# Calculated degree of spin polarisation near the Fermi level, density of states near the Fermi level and maximum atomic spin moment for crystals that contain vanadium

The numbers below are calculated, not measured: degree of spin polarisation near the Fermi level, density of states near the Fermi level and maximum atomic spin moment for 10 crystals that contain vanadium, obtained with LDA in SIESTA 5.4.2. The crystal structures were relaxed beforehand with PBE, not with the method used for these values. The mean atomic mass isn't a calculated result. It follows directly from the chemical formula.

| crystal | mean atomic mass (u) | degree of spin polarisation (%) | DOS within 0.2 eV of the Fermi level (states/eV per atom) | max. spin moment of an atom (μB) |
|---|---|---|---|---|
| TiVO4 (I-4m2) | 27.13 | 89.1 | 0.547 | 0.860 |
| VCrO3 (R3c) | 30.19 | 100.0 | 0.508 | 2.250 |
| Zr2TiVN4 (P4mm) | 42.16 | 18.3 | 0.560 | 0.634 |
| BaSrV2O6 (P-6m2) | 42.28 | 77.1 | 0.481 | 0.253 |
| VInO3 (R32) | 42.75 | 96.4 | 0.490 | 1.825 |
| VCuS2 (P-3m1) | 44.65 | 81.3 | 1.023 | 1.772 |
| Zr2VMoN4 (P4mm) | 48.17 | 17.3 | 0.684 | 0.919 |
| Zr2HfVN4 (P4mm) | 58.49 | 32.8 | 0.549 | 1.247 |
| VMoSe4 (Cmmm) | 77.13 | 8.8 | 0.918 | 0.283 |
| VWSe4 (Cmmm) | 91.78 | 15.0 | 0.896 | 0.527 |

In this set, VCrO3 has the highest degree of spin polarisation near the Fermi level, 100.0 %, and VMoSe4 the lowest, 8.8 %. There is a general tendency for the mean atomic mass to be lower when the degree of spin polarisation near the Fermi level is higher, but it is a tendency, not a strict rule. For VCuS2 and Zr2TiVN4, the degree of spin polarisation near the Fermi level is 81.3 % and 18.3 %, and the mean atomic mass is 44.65 u and 42.16 u. Here the crystal with the higher degree of spin polarisation near the Fermi level has the higher mean atomic mass, against the tendency. The mean degree of spin polarisation near the Fermi level is 90.7 % for the 4 crystals that contain oxygen and 28.9 % for all the others.